Mean nearest-neighbour distance and elastic constant C33 across crystals of space group R3m

Here are 6 crystals of space group R3m, each with its mean nearest-neighbour distance and elastic constant C33. The numbers come from calculations with PET-MAD-S 1.6, run in UPET.

| crystal | mean nearest-neighbour distance (Å) | C33 (GPa) |
|---|---|---|
| Mg2Cd2HgTe5 | 2.81 | 59.17 |
| Mg3Cd4Te6Se | 2.78 | 62.22 |
| CdHgTeS | 2.64 | 77.77 |
| Ga5As4P | 2.42 | 137.92 |
| Ga4P3N | 2.20 | 209.29 |
| B4P3N | 1.82 | 514.03 |

Sorting the crystals by elastic constant C33 gives exactly the reverse of their order by mean nearest-neighbour distance. There is no exception. The mean elastic constant C33 comes to 66.39 GPa for the 3 crystals that contain tellurium. It comes to 287.08 GPa for all the others. The elastic constant C33 is highest for B4P3N (514.03 GPa) and lowest for Mg2Cd2HgTe5 (59.17 GPa).